## Table of maximum shift of a host atom, defect formation energy and outward shift of the neighbours for point defects in crystals that contain silicon

The table below gives the maximum shift of a host atom, defect formation energy and outward shift of the neighbours of 11 point defects in crystals that contain silicon. I calculated all values with PBE in VASP 6.6.1.

```
crystal	crystal structure	defect	max. shift of a host atom (Å)	defect formation energy (eV)	mean outward shift of neighbours (Å)
CrSi2	I4/mmm	Cr vacancy, cell of 26 atoms	0.0	3.06	0.0
HfSiC2	R3m	Si vacancy, cell of 27 atoms	0.5	6.45	0.4
Si5Ge2	R-3m	Ge-on-Si antisite (site 2 of 5), cell of 42 atoms	0.0	-0.05	0.0
Hf3Si3N8	R3	Si vacancy, cell of 27 atoms	1.0	7.22	0.5
YNbSi4	Amm2	Si-on-Nb antisite, cell of 30 atoms	0.2	3.40	0.0
HfTiTa2Si8	Pm	Ta vacancy (site 1 of 2), cell of 23 atoms	0.1	1.10	-0.1
Mg2SiGeO6	R3	O vacancy (site 2 of 2), cell of 39 atoms	0.4	4.81	0.0
Be4NiSi	F-43m	Be-on-Si antisite, cell of 24 atoms	0.0	-0.95	0.0
ScTaRu2Si2	Pmn2_1	Ta-on-Ru antisite (site 1 of 2), cell of 24 atoms	0.3	1.61	0.1
Si5SnC6	P31m	Si vacancy (site 1 of 2), cell of 35 atoms	0.2	7.76	0.1
Si5GeN8	R-3m	Si vacancy (4-fold site), cell of 27 atoms	0.2	9.62	0.2
```

- Where one crystal has a larger outward shift of the neighbours than another, its maximum shift of a host atom is in most cases larger too.
- The Si vacancy in Si5SnC6 does not fit this tendency: its outward shift of the neighbours is larger than that of the O vacancy in Mg2SiGeO6 (0.1 Å against 0.0 Å), yet its maximum shift of a host atom is smaller (0.2 Å against 0.4 Å).
- Crystals that contain hafnium, of which there are 3, average 0.5 Å in maximum shift of a host atom, while the others average 0.2 Å.

All defects considered here are neutral. Their energies are given for atoms exchanged with the pure elements.